Calculated band gaps for 11 crystals that contain titanium follow. Method: G0W0@PBEsol, program: VASP. The crystal structures used here had been relaxed with r2SCAN. The mass column is derived from the formula alone.

```
crystal	structure	band gap (eV)	mean atomic mass (u)
TiSi2O6	C2	7.34	22.23
TiPN3	Amm2	1.77	24.17
Y2Ti2O7	C2/m	6.13	35.05
Sr2TiO4	I4/mmm	3.97	41.01
BaTi2SnO6	Amm2	3.32	44.78
TiSnS4	P-4m2	1.45	49.14
ZrTiPb2O6	P4/mmm	2.72	64.95
HfTiPb2O6	I4mm	3.71	73.68
HfTiPb2O6	P4/mmm	2.82	73.68
TiRh	P4/mmm	0.00	75.39
Ti3NiPt2Ge3	I-4m2	0.88	90.04
```

Band gap and mean atomic mass tend to move in opposite directions: where band gap is larger, mean atomic mass is usually lower. HfTiPb2O6 (I4mm) and TiPN3 break the pattern. Band gap: 3.71 eV for HfTiPb2O6 (I4mm), 1.77 eV for TiPN3. Mean atomic mass: 73.68 u for HfTiPb2O6 (I4mm), 24.17 u for TiPN3, so the mean atomic mass of HfTiPb2O6 (I4mm) is higher. The same break in the trend shows for HfTiPb2O6 (P4/mmm) and TiSnS4. The band gap of HfTiPb2O6 (P4/mmm) is larger, 2.82 eV against 1.45 eV, while its mean atomic mass (73.68 u) is higher than that of TiSnS4 (49.14 u). Averaged over the 7 crystals that contain oxygen, band gap is 4.29 eV. Over the remaining crystals it is 1.02 eV. The largest band gap in the table belongs to TiSi2O6 (7.34 eV), the smallest to TiRh (0.00 eV).